### Data brief: surface energy, band gap, work function and mean nearest-neighbour distance of films with (010) faces that contain oxygen

This brief covers 10 films with (010) faces that contain oxygen. For each, it gives surface energy, band gap, work function and mean nearest-neighbour distance. The values come from PBE calculations run in Quantum ESPRESSO 7.5.

```
crystal       crystal structure    film  surface energy (J/m²)  band gap (eV)  work function (eV)  mean nearest-neighbour distance (Å)
TiVO4(010)                 Cmmm  13.2 Å                    0.2          0.000                 5.4                                 1.87
TiTaO4(010)                Cmmm  13.6 Å                    0.4          0.000                 4.3                                 1.98
Hf3O8(010)                 Cmmm  11.2 Å                    0.6          0.000                 6.8                                 2.05
Na2PtO2(010)               Immm   7.0 Å                    0.7          0.000                 3.1                                 2.15
Ag2PdO2(010)               Immm   9.1 Å                    0.7          0.000                 5.1                                 2.16
VWO4(010)                  Cmmm   3.4 Å                    0.8          0.000                 4.8                                 1.94
TiIrO4(010)                Cmmm   9.8 Å                    0.8          0.000                 5.8                                 1.94
PtIrO4(010)                Cmmm   6.5 Å                    1.2          0.000                 6.4                                 1.98
TaWO4(010)                 Cmmm  10.7 Å                    1.4          0.000                 4.6                                 1.99
ZnBe3O4(010)               Amm2  10.2 Å                    3.2          0.000                 4.6                                 1.63
```

No clear trend links the surface energy to the mean nearest-neighbour distance here. No crystal here exceeds ZnBe3O4(010) in surface energy, at 3.2 J/m². None falls below TiVO4(010), at 0.2 J/m².